# Maximum shift of a host atom, defect formation energy and density of states near the Fermi level of carbon interstitials: calculated values

Below, 12 carbon interstitials are listed together with their maximum shift of a host atom, defect formation energy and density of states near the Fermi level, which were obtained from r2SCAN calculations in the unnamed code.

```
crystal   crystal structure                                                                     defect  max. shift of a host atom (Å)  defect formation energy (eV)  DOS within 0.4 eV of the Fermi level (states/eV per atom)
Hf2CN                  C2/m                                           C interstitial, cell of 33 atoms                            1.3                          4.61                                                       0.19
Ta5NbN6                  Pm                                           C interstitial, cell of 25 atoms                            2.2                          3.00                                                       0.15
Ta2BP                  R-3m                                           C interstitial, cell of 29 atoms                            0.7                          2.90                                                       0.33
Nb3CN2                 Amm2                                           C interstitial, cell of 31 atoms                            0.2                          2.86                                                       0.23
GeSn4C3                 R3m                                           C interstitial, cell of 33 atoms                            1.8                          2.41                                                       0.14
Zr2SnC             P6_3/mmc                                           C interstitial, cell of 33 atoms                            0.6                          2.25                                                       0.35
CaFe2As2             I4/mmm                                           C interstitial, cell of 26 atoms                            0.5                          2.24                                                       0.54
NiSi2                I4/mcm  C interstitial, +0.8% biaxial strain in the (001) plane, cell of 25 atoms                            0.4                          1.68                                                       0.27
Ti5Se4                 I4/m                                           C interstitial, cell of 28 atoms                            0.9                          1.50                                                       0.63
Ta3Ge                 Pm-3n                                           C interstitial, cell of 33 atoms                            0.5                          1.21                                                       0.64
Nb2AlC             P6_3/mmc                                           C interstitial, cell of 33 atoms                            0.2                          0.86                                                       0.35
V15Ru                 Pm-3m                                           C interstitial, cell of 33 atoms                            0.4                         -0.93                                                       1.23
```

The highest density of states near the Fermi level in the table is found for the C interstitial in V15Ru (1.23 states/eV per atom), the lowest for the C interstitial in GeSn4C3 (0.14 states/eV per atom). Crystals with a higher defect formation energy tend to have a lower density of states near the Fermi level. One exception is given by the C interstitial in Hf2CN, whose defect formation energy (4.61 eV) is higher than that of the C interstitial in GeSn4C3 (2.41 eV) while its density of states near the Fermi level (0.19 states/eV per atom) is higher than that of the C interstitial in GeSn4C3 (0.14 states/eV per atom). The 3 crystals that contain nitrogen have a mean density of states near the Fermi level of 0.19 states/eV per atom. For the others, the mean is 0.50 states/eV per atom. Neutral defects are considered throughout, with energies referred to the pure elements as the source and sink of the exchanged atoms.